Calculations with SevenNet-l3i5+D3(BJ) in SevenNet 0.13.0 give the elastic constant C44 and maximum zone-centre phonon frequency without LO shift for each of the 10 crystals that contain selenium in the table.

| crystal | C44 (GPa) | max. phonon at Γ, no LO shift (cm⁻¹) |
|---|---|---|
| BiSbTeSe2 (R3m) | 22.8 | 179.8 |
| Al2Cd2Se5 (P-3m1) | 14.3 | 451.7 |
| TiSn2Se3S3 (P3m1) | 10.4 | 317.3 |
| GaInSe2 (R3m) | 7.0 | 258.4 |
| Na3AsSe3 (R3c) | 10.8 | 225.5 |
| In2SeS (P-6m2) | 7.6 | 274.2 |
| BiSbTeSe2 (R-3m) | 21.9 | 185.3 |
| Ba2Hf7Se16 (R-3) | 24.6 | 235.2 |
| Al2Ga6TeSe7 (P3m1) | 6.2 | 405.5 |
| Al4Se3S (P3m1) | 5.2 | 534.8 |

No crystal in the table has an elastic constant C44 above that of Ba2Hf7Se16, which is 24.6 GPa, and none has one below that of Al4Se3S, which is 5.2 GPa. There is a general trend in the table. When the maximum zone-centre phonon frequency without LO shift is higher, the elastic constant C44 is in most cases lower. Not every pair follows the tendency. Al2Cd2Se5 has the higher maximum zone-centre phonon frequency without LO shift (451.7 cm⁻¹, compared with 258.4 cm⁻¹ for GaInSe2), yet its elastic constant C44 is higher (14.3 GPa, compared with 7.0 GPa). Another case is Ba2Hf7Se16 against BiSbTeSe2 (R-3m). With 235.2 cm⁻¹, Ba2Hf7Se16 has a higher maximum zone-centre phonon frequency without LO shift than BiSbTeSe2 (R-3m), which has 185.3 cm⁻¹. Even so, the elastic constant C44 of Ba2Hf7Se16, 24.6 GPa, is higher than that of BiSbTeSe2 (R-3m), 21.9 GPa. Among the crystals, 3 contain sulfur. Their mean elastic constant C44 is 7.7 GPa, while the other crystals have a mean of 15.4 GPa.